The following table gives calculated values of density, density of states near the Fermi level and lattice parameter a for 8 crystals of space group Pm-3n. All values were obtained with HISS in the unnamed plane-wave code.

| crystal | density (g/cm³) | DOS within 0.2 eV of the Fermi level (states/eV per atom) | a (Å) |
|---|---|---|---|
| PtMo3 | 13.29 | 0.671 | 4.942 |
| Mo3Sn | 10.49 | 0.462 | 5.048 |
| NiMo3 | 10.29 | 0.710 | 4.818 |
| Mo3Si | 9.24 | 0.342 | 4.843 |
| Cr3Rh | 9.03 | 0.728 | 4.566 |
| AlMo3 | 8.86 | 0.354 | 4.904 |
| V3Co | 7.38 | 0.256 | 4.567 |
| V3Ge | 7.21 | 0.729 | 4.700 |

Within this set, the largest lattice parameter a belongs to Mo3Sn (5.048 Å), while the smallest lattice parameter a is found for Cr3Rh (4.566 Å). Crystals with a larger lattice parameter a tend, on the whole, to have a higher density as well.

One departure concerns AlMo3 and NiMo3. With a lattice parameter a of 4.904 Å, AlMo3 exceeds NiMo3 (4.818 Å), while its density, at 8.86 g/cm³, is lower than that of NiMo3, at 10.29 g/cm³. A mean lattice parameter a of 4.911 Å is found for the 5 crystals that contain molybdenum, as against 4.611 Å for the rest of the table.